### Calculated work function and density of states near the Fermi level, films with (110) faces

For 8 films with (110) faces, the work function and density of states near the Fermi level were calculated with PBEsol in CP2K 2026.2 and collected in the table below. All crystal structures came from an earlier relaxation with PBE.

| crystal | crystal structure | film | work function (eV) | DOS within 0.2 eV of the Fermi level (states/eV per atom) |
|---|---|---|---|---|
| Pd(110) | – | 12 Å, Pd at the surface | 4.938 | 2.321 |
| Au2Pd7(110) | – | 12 Å, Au at the surface | 5.363 | 1.721 |
| TaNbW3(110) | I4mm | 6.8 Å | 4.818 | 1.060 |
| TiZnNiCu(110) | P4mm | 4.3 Å | 4.333 | 0.969 |
| YPdGe(110) | half-Heusler | 4.5 Å | 3.228 | 0.888 |
| AlNi(110) | CsCl type | 6.1 Å | 4.942 | 0.554 |
| ZrTiSi4(110) | F222 | 6.4 Å | 4.126 | 0.521 |
| TiN(110) | rock salt | 10.5 Å | 3.198 | 0.458 |

The work function ranged from 3.198 eV for TiN(110) to 5.363 eV for Au2Pd7(110). In most pairs of crystals, the one with the higher density of states near the Fermi level also had the larger work function.

TaNbW3(110) and AlNi(110) did not fit this. The density of states near the Fermi level of TaNbW3(110) was higher (1.060 states/eV per atom against 0.554 states/eV per atom), but its work function, 4.818 eV, was smaller than the 4.942 eV of AlNi(110). The 3 crystals that contain titanium averaged 3.886 eV in work function, while all other crystals averaged 4.658 eV.